For 13 crystals with the Heusler structure, the Poisson's ratio, Grüneisen parameter and lattice parameter a were calculated with PET-OMAD-S, using UPET 0.3.1, and the results are collected in the following table.

| crystal | Poisson's ratio | Grüneisen parameter at 300 K | a (Å) |
|---|---|---|---|
| Li2MgIn | 0.2293 | 1.448 | 6.6396 |
| LiCo2Ge | 0.2496 | 1.599 | 5.5204 |
| Sc2ZnCd | 0.2992 | 1.465 | 6.8020 |
| Y2ZnHg | 0.3079 | 1.593 | 7.2020 |
| ZrInNi2 | 0.3313 | 2.226 | 6.2311 |
| Sc2NiPd | 0.3407 | 1.902 | 6.4025 |
| AlRu2Mo | 0.3431 | 2.158 | 6.0540 |
| TiInCu2 | 0.3434 | 2.094 | 6.1633 |
| ZrNi2Sn | 0.3550 | 2.752 | 6.2264 |
| MgInNi2 | 0.3654 | 1.984 | 6.1008 |
| LiGa2Ir | 0.3781 | 1.901 | 6.0124 |
| TiAlPd2 | 0.3856 | 2.588 | 6.1780 |
| HfInAu2 | 0.4097 | 2.590 | 6.6896 |

HfInAu2 stands at the upper end of the range, with a Poisson's ratio of 0.4097, and Li2MgIn at the lower end, with 0.2293. As a rule, though with some exceptions, the crystals with a higher Poisson's ratio are also those with a larger Grüneisen parameter. LiGa2Ir departs from this trend. Its Poisson's ratio is higher than that of ZrInNi2 (0.3781 against 0.3313), yet its Grüneisen parameter is smaller (1.901 against 2.226). The 3 crystals that contain lithium have a mean Poisson's ratio of 0.2857, compared with 0.3481 for the remainder.